## Crystals of space group Pmm2: density and mean nearest-neighbour distance

Listed below are 9 crystals of space group Pmm2 with their density and mean nearest-neighbour distance. The values were calculated in tblite at the GFN1-xTB level. The mean atomic mass in the table was not a result of the calculations but followed from the formula.

```
crystal    density (g/cm³)  mean nearest-neighbour distance (Å)  mean atomic mass (u)
RhRu11                11.9                                 2.67                 101.2
Ru11Mo                11.5                                 2.69                 100.6
In4SbAs3               5.6                                 2.66                 100.7
Ga5BAs6                5.1                                 2.36                  67.4
Al2InAuP4              4.5                                 2.40                  61.2
Al2In2P3N              3.8                                 2.26                  48.8
Al3InP4                2.9                                 2.42                  40.0
Si11Sn                 2.6                                 2.42                  35.6
AlB3P4                 2.0                                 1.94                  22.9
```

The mean nearest-neighbour distance ranged from 1.94 Å for AlB3P4 to 2.69 Å for Ru11Mo. Crystals with a larger mean nearest-neighbour distance mostly had a higher density as well. One counterexample was Al3InP4, whose mean nearest-neighbour distance of 2.42 Å was larger than that of Ga5BAs6, at 2.36 Å. Its density, 2.9 g/cm³, was nevertheless lower than the 5.1 g/cm³ found for Ga5BAs6. Similar mean nearest-neighbour distances did not mean similar densities. Ru11Mo and In4SbAs3 had mean nearest-neighbour distances of 2.69 Å and 2.66 Å but densities of 11.5 g/cm³ and 5.6 g/cm³.